### Longitudinal speed of sound and Poisson's ratio for crystals that contain germanium, as calculated

Calculations with LDA in CP2K give the longitudinal speed of sound and Poisson's ratio for the 17 crystals that contain germanium in the table below.

| crystal | longitudinal speed of sound (km/s) | Poisson's ratio |
|---|---|---|
| GeSnS2 (P4/mmm) | 4.9 | 0.2695 |
| GeSn (wurtzite) | 4.3 | 0.2284 |
| GeSe (R3m) | 4.2 | 0.2313 |
| ZnGeSb2 (I-42d) | 4.1 | 0.2646 |
| SiGe7 (P-43m) | 5.4 | 0.2025 |
| Ge2Sn2TeSe3 (P4/mmm) | 4.2 | 0.2419 |
| Si4GeSn3 (Cm) | 5.0 | 0.2560 |
| GeSn2TeSe3 (Cm) | 3.5 | 0.3394 |
| Si6GeSn (Cm) | 6.8 | 0.2235 |
| Ge5C3 (P-43m) | 7.0 | 0.1906 |
| GeBi2Te2Se2 (R-3m) | 3.2 | 0.3250 |
| Cd2Ge (antifluorite) | 3.2 | 0.4141 |
| GeC3 (P-4m2) | 10.7 | 0.1493 |
| Ge5Pb (I-4m2) | 4.2 | 0.2327 |
| GeSb2Te2Se2 (R-3m) | 3.9 | 0.2647 |
| Si5Ge3 (P-43m) | 6.9 | 0.2113 |
| Si3Ge5 (P-43m) | 6.0 | 0.2070 |

Averaged over the 5 crystals that contain selenium, the longitudinal speed of sound is 3.8 km/s, compared with 5.7 km/s for the remaining crystals. On the whole, the Poisson's ratio is lower where the longitudinal speed of sound is higher, although this is a tendency and not a strict rule. GeSnS2 and GeSe go against this. Although GeSnS2 has the higher longitudinal speed of sound of the two (4.9 km/s and 4.2 km/s), its Poisson's ratio of 0.2695 is higher than the 0.2313 of GeSe.